Elastic constant C12, longitudinal speed of sound and elastic constant C33 of crystals of space group P4/mmm

The following table collects the elastic constant C12, longitudinal speed of sound and elastic constant C33 for 9 crystals of space group P4/mmm. Every entry comes from a calculation with MACE-MPA-0 in MACE.

| crystal | C12 (GPa) | longitudinal speed of sound (km/s) | C33 (GPa) |
|---|---|---|---|
| MnCd2Cu | 56.56 | 3.846 | 102.4 |
| LaGa5Co | 29.59 | 4.558 | 138.7 |
| CrIr | 69.70 | 5.620 | 473.3 |
| CaCdO2 | 66.62 | 5.689 | 175.8 |
| Co4Ni5Mo3 | 164.24 | 5.800 | 297.3 |
| Mg2Co2N | 39.19 | 6.008 | 279.9 |
| TiRu2Ge | 173.43 | 6.431 | 449.9 |
| Ba3Zr2TiO9 | 90.24 | 6.795 | 283.9 |
| TiVB2 | 208.91 | 9.561 | 539.7 |

The longitudinal speed of sound ranges from 3.846 km/s for MnCd2Cu up to 9.561 km/s for TiVB2. There is a clear tendency here: where the elastic constant C12 is higher, the longitudinal speed of sound is usually higher too. Compare CrIr and Mg2Co2N. CrIr has the higher elastic constant C12, 69.70 GPa against 39.19 GPa. But its longitudinal speed of sound, 5.620 km/s, is lower than the 6.008 km/s of Mg2Co2N. The mean longitudinal speed of sound is 7.596 km/s for the 3 crystals that contain titanium and 5.253 km/s for those that do not.